The numbers below are calculated, not measured. They give defect formation energy, maximum gap near the Fermi level and outward shift of the neighbours for 7 point defects in crystals that contain sulfur, from rev-vdW-DF2 runs in VASP.

```
crystal,crystal structure,defect,defect formation energy (eV),max. gap near the Fermi level (eV),mean outward shift of neighbours (Å)
W2TeSe2S,P3m1,"Te vacancy, cell of 23 atoms",1.7,0.53,-0.1
ZnIn2S4,R3m,"In-on-Zn antisite, cell of 28 atoms",0.2,0.70,0.1
PdPtSe2S2,P-1,"Pt-on-Se antisite (next to 2 Pd and 1 Se), cell of 24 atoms",1.5,0.35,-0.1
W3MoSe6S2,Cm,"Se-on-S antisite (site 2 of 2), cell of 24 atoms",0.6,0.85,0.0
W3MoS8,Pmm2,"S-on-W antisite (site 1 of 3), cell of 24 atoms",5.7,0.30,0.0
HfSnS4,P-3m1,"S-on-Sn antisite, cell of 24 atoms",2.6,0.92,-0.1
ZrSeS,P3m1,"S-on-Se antisite, cell of 27 atoms",-0.5,0.53,0.0
```

Of all these crystals, the S-on-Sn antisite in HfSnS4 has the largest maximum gap near the Fermi level and the S-on-W antisite in W3MoS8 the smallest. The values are 0.92 eV and 0.30 eV. I see no clear link between defect formation energy and maximum gap near the Fermi level in this table. These are neutral defects. Their energies count atoms as exchanged with the pure elements.